This table holds calculated band gap on the k-point mesh and net spin moment per atom for 7 crystals that contain manganese. The method was r2SCAN, run in VASP. Before these calculations, the structures had been relaxed with PBE+U. Gaps under 0.1 eV are given as zero. The mean atomic mass is not a calculated result. It follows from the formula.

| crystal | mean atomic mass (u) | gap on the k-point mesh (eV) | net moment per atom (μB) |
|---|---|---|---|
| MnCuHgF6 (P-31c) | 48.12 | 0.0 | 0.4 |
| LaMg3Mn4O12 (Im-3) | 31.18 | 0.0 | 0.7 |
| SrV2MnO7 (P2_1) | 32.40 | 0.3 | 0.5 |
| LaMn2O4 (C2/c) | 44.68 | 0.6 | 0.0 |
| RbKMn2F8 (C2/m) | 32.20 | 0.7 | 0.3 |
| Ba2MnCuF9 (P2_1) | 43.39 | 0.9 | 0.2 |
| KMnF3 (Imma) | 30.21 | 3.5 | 0.0 |

Where the band gap on the k-point mesh is larger, the net spin moment per atom is mostly smaller. Ba2MnCuF9 is an exception. Its band gap on the k-point mesh is larger than that of LaMn2O4, 0.9 eV against 0.6 eV. Yet its net spin moment per atom is larger, 0.2 μB against 0.0 μB.